## Summary of density and mean nearest-neighbour distance for crystals of three elements

This table holds calculated density and mean nearest-neighbour distance for 10 crystals of three elements, obtained with LDA+SOC in the unnamed plane-wave code. The mean atomic mass was derived from the formula rather than computed.

```
crystal       structure  density (g/cm³)  mean nearest-neighbour distance (Å)  mean atomic mass (u)
NaInI4             P3m1             5.41                                 3.04                   108
NbRuSb     half-Heusler             9.31                                 2.64                   105
TaRuSb     half-Heusler            11.92                                 2.63                   135
BaSr3O4           Pm-3m             5.57                                 2.59                    58
VRuSb      half-Heusler             8.72                                 2.57                    91
AlCu5Hg2           Fmmm            11.61                                 2.53                    93
Zn3Ni3Ge2          Pmm2             8.85                                 2.46                    65
MoSeS            P6_3mc             6.33                                 2.42                    69
Si2GeSn            P3m1             4.38                                 2.41                    62
Al2AsP             P3m1             3.14                                 2.38                    40
```

At the top of the range in mean nearest-neighbour distance stood NaInI4 with 3.04 Å, and at the bottom Al2AsP with 2.38 Å. As a tendency, crystals with a larger mean nearest-neighbour distance also showed a higher mean atomic mass. One exception was BaSr3O4: its mean nearest-neighbour distance was larger than that of MoSeS (2.59 Å against 2.42 Å), yet its mean atomic mass was lower (58 u against 69 u). Along VRuSb 2.57 Å, NbRuSb 2.64 Å, TaRuSb 2.63 Å, with one element stepping down its group, the mean nearest-neighbour distance went up at some steps and down at others.